Calculated density, minimum optical phonon frequency, mean nearest-neighbour distance and maximum zone-centre phonon frequency without LO shift are given below for 9 crystals that contain chromium. All values were obtained with SevenNet-l3i5 using SevenNet.

```
crystal   structure  density (g/cm³)  min. optical phonon at Γ (cm⁻¹)  mean nearest-neighbour distance (Å)  max. phonon at Γ, no LO shift (cm⁻¹)
CrCoB2       Pmn2_1            6.707                              155                                1.963                                 754.4
Cr2Al2C3       C2/m            4.495                              189                                1.982                                 706.8
Cr3Mo4N7       C2/m            7.958                             −220                                2.035                                 685.6
CrAuO2         R-3m            9.197                              104                                2.051                                 560.2
CrMoCN         P3m1            7.455                              123                                2.059                                 855.8
CrW3MoN5       P3m1           12.651                               23                                2.142                                 599.6
CrMoSiC         R3m            6.495                              109                                2.170                                 588.0
CrNi4          I4/m            8.720                              193                                2.474                                 271.6
MnCrSb2        Pnnm            7.264                               40                                2.726                                 201.8
```

The mean nearest-neighbour distance ranges from 1.963 Å for CrCoB2 to 2.726 Å for MnCrSb2. Crystals with a larger mean nearest-neighbour distance generally have a lower maximum zone-centre phonon frequency without LO shift, though not without exception. CrMoCN does not follow this pattern: its mean nearest-neighbour distance is larger than that of Cr2Al2C3 (2.059 Å against 1.982 Å), yet its maximum zone-centre phonon frequency without LO shift is higher (855.8 cm⁻¹ against 706.8 cm⁻¹). Although the mean nearest-neighbour distance is nearly equal for CrAuO2 and CrMoCN (2.051 Å against 2.059 Å), their maximum zone-centre phonon frequency without LO shift differs markedly: 560.2 cm⁻¹ against 855.8 cm⁻¹.

Imaginary frequencies are listed here as negative numbers, and any such entry means that this form of the structure is not stable.